## Calculated distance to the site's neighbours and change in volume per atom of point defects in crystals that contain carbon

I calculated the distance to the site's neighbours and change in volume per atom of 11 point defects in crystals that contain carbon with PBE, using the unnamed plane-wave code, and collected the results in the table below.

| crystal | crystal structure | defect | mean distance to neighbours (Å) | change in volume (%) |
|---|---|---|---|---|
| Zr3CN2 | C2/m | P-doped, cell of 24 atoms | 2.47 | 3.490 |
| Hf2Ta3Nb3C8 | Cm | 6.25% O | 2.36 | 0.058 |
| TiSiC2 | R3m | P-doped, cell of 48 atoms | 2.34 | 2.024 |
| HfC | P6_3mc | B-doped, cell of 32 atoms | 2.28 | -3.869 |
| TaNbC2 | R-3m | Mo-doped, cell of 28 atoms | 2.25 | -0.514 |
| TaCrMoC3 | P3m1 | N-doped, +1% biaxial strain in the (0001) plane, cell of 24 atoms | 2.23 | 0.590 |
| SnC | P6_3mc | N-doped, cell of 36 atoms | 2.22 | 0.364 |
| NbSiC2 | P3m1 | P-doped, cell of 32 atoms | 2.22 | 3.081 |
| Nb2CN | R-3m | 12.5% Ti | 2.19 | -1.390 |
| Nb3VC2 | P3m1 | 25% N | 2.16 | -0.758 |
| MoSi3C4 | Cm | Ga-doped, cell of 32 atoms | 2.04 | 1.025 |

The distance to the site's neighbours and the change in volume per atom do not follow each other in any clear way here. I find the largest change in volume per atom for P-doped Zr3CN2 (3.490 %) and the smallest change in volume per atom for B-doped HfC (-3.869 %).